# Point defects in crystals that contain beryllium: maximum gap near the Fermi level and distance to the site's neighbours

The table lists maximum gap near the Fermi level and distance to the site's neighbours for 10 point defects in crystals that contain beryllium. All values were calculated with r2SCAN in VASP 6.6.1.

\begin{tabular}{lrrrr}
\hline
crystal & crystal structure & defect & max. gap near the Fermi level (eV) & mean distance to neighbours (Å) \\
\hline
BeS & zinc blende & Bi-doped, cell of 54 atoms & 1.8 & 2.39 \\
Mg2BeCd2Te5 & R3m & Sb-doped, cell of 30 atoms & 1.8 & 2.75 \\
BeSiAs2 & I-42d & S-doped, cell of 32 atoms & 1.1 & 2.28 \\
KBe2BO3F2 & R32 & Ra-doped, cell of 36 atoms & 6.4 & 2.78 \\
BeCd3Se2S2 & Cmm2 & In-doped, cell of 32 atoms & 1.4 & 2.63 \\
NaBeAs & P6\_3/mmc & B-doped, cell of 24 atoms & 0.6 & 2.11 \\
BeSe & zinc blende & 3.7\% I & 3.1 & 2.52 \\
BeTeO4 & I-4 & In-doped, cell of 30 atoms & 3.0 & 2.06 \\
BeF2 & P6\_222 & B-doped, cell of 27 atoms & 8.6 & 1.41 \\
ZnBeSi2As4 & I-4 & Ga-doped, cell of 32 atoms & 1.4 & 2.45 \\
\hline
\end{tabular}

Of all entries, B-doped BeF2 has the largest maximum gap near the Fermi level (8.6 eV) and B-doped NaBeAs the smallest (0.6 eV). In this table, the maximum gap near the Fermi level does not follow the distance to the site's neighbours in any clear way. Averaged over the 3 crystals that contain arsenic, the maximum gap near the Fermi level is 1.0 eV. Over the remaining crystals it is 3.7 eV.